**Mean nearest-neighbour distance and formation energy of crystals that contain tungsten**

The table lists the mean nearest-neighbour distance and formation energy of 13 crystals that contain tungsten, as calculated with rVV10 in the unnamed code.

| crystal | mean nearest-neighbour distance (Å) | formation energy (eV/atom) |
|---|---|---|
| ReWS4 (P-6m2) | 2.43 | -0.618 |
| W4TeSe7 (Cm) | 2.59 | -0.390 |
| WMoTeS3 (P2_1/m) | 2.49 | -0.698 |
| NbWTe4 (Cm) | 2.78 | -0.169 |
| WTeSe (P6_3mc) | 2.65 | -0.190 |
| WMo3Te3Se5 (P3m1) | 2.64 | -0.369 |
| W3Te4S2 (P1) | 2.58 | -0.262 |
| Au8WSe6S (P3m1) | 2.56 | 0.330 |
| W2Te3Se (P-3m1) | 2.71 | -0.072 |
| W3MoTe4Se4 (Pm) | 2.66 | -0.217 |
| W3MoTe8 (P-6m2) | 2.77 | -0.024 |
| WSn3Te8 (P-6m2) | 3.03 | 0.083 |
| WMoSe3S (P3m1) | 2.53 | -0.615 |

A higher formation energy is in general accompanied by a larger mean nearest-neighbour distance. The tendency is not followed by Au8WSe6S and W3MoTe4Se4. Although the formation energy of Au8WSe6S is higher (0.330 eV/atom against -0.217 eV/atom), its mean nearest-neighbour distance is smaller than that of W3MoTe4Se4 (2.56 Å against 2.66 Å).